For 9 crystals of two elements I calculated the minimum direct gap, Debye temperature and elastic constant C12 with PW91, using SIESTA. The results are in the table below.

| crystal | minimum direct gap (eV) | elastic Debye temperature (K) | C12 (GPa) |
|---|---|---|---|
| CrSi2 (P6_422) | 0.507 | 782.68 | 62.8 |
| Si3Ge5 (P-43m) | 0.600 | 420.16 | 45.1 |
| MgTe (rock salt) | 2.032 | 281.69 | 22.4 |
| MgTe (zinc blende) | 2.411 | 193.87 | 29.9 |
| Li3P (Fm-3m) | 3.048 | 659.72 | 33.2 |
| MgO (rock salt) | 4.282 | 905.06 | 77.2 |
| HfO2 (I4_1/amd) | 4.570 | 315.74 | 97.8 |
| SrBr2 (fluorite) | 4.760 | 162.58 | 14.8 |
| CsF (rock salt) | 5.698 | 174.38 | 14.9 |

Of all entries, MgO has the highest Debye temperature, at 905.06 K, and SrBr2 has the lowest, at 162.58 K. I see a general tendency for a higher Debye temperature to go with a higher elastic constant C12. One exception is CrSi2: its Debye temperature is higher than that of HfO2 (782.68 K against 315.74 K), yet its elastic constant C12 is lower (62.8 GPa against 97.8 GPa).